## Calculated mean nearest-neighbour distance, density and formation energy of crystals that contain tin

We start with 9 crystals that contain tin. Their mean nearest-neighbour distance, density and formation energy were calculated with r2SCAN in VASP, and the table shows the results.

```
crystal,mean nearest-neighbour distance (Å),density (g/cm³),formation energy (eV/atom)
InGeSnSb3Te8 (Pm),2.937,6.311,-0.065
CdAg2SnSe4 (Aem2),2.570,5.578,-0.339
SnPb5Se3S3 (C2/m),2.991,7.431,-0.627
WSiSn2O8 (R3m),1.756,3.014,-1.922
Mg2GeSnO6 (Cc),1.868,4.392,-2.220
Si6Ge5Sn (P3m1),2.405,4.024,0.061
Si6SnC5 (P31m),1.845,3.793,0.290
GeSnSe4 (I-4),2.397,4.631,-0.350
Zn3Sn2Se4S (Cm),2.543,5.801,-0.455
```

Si6SnC5 stands out with the highest formation energy in the table (0.290 eV/atom), while the lowest formation energy belongs to Mg2GeSnO6 (-2.220 eV/atom). There is no obvious tendency connecting formation energy and mean nearest-neighbour distance in this table, so one cannot be used to guess the other.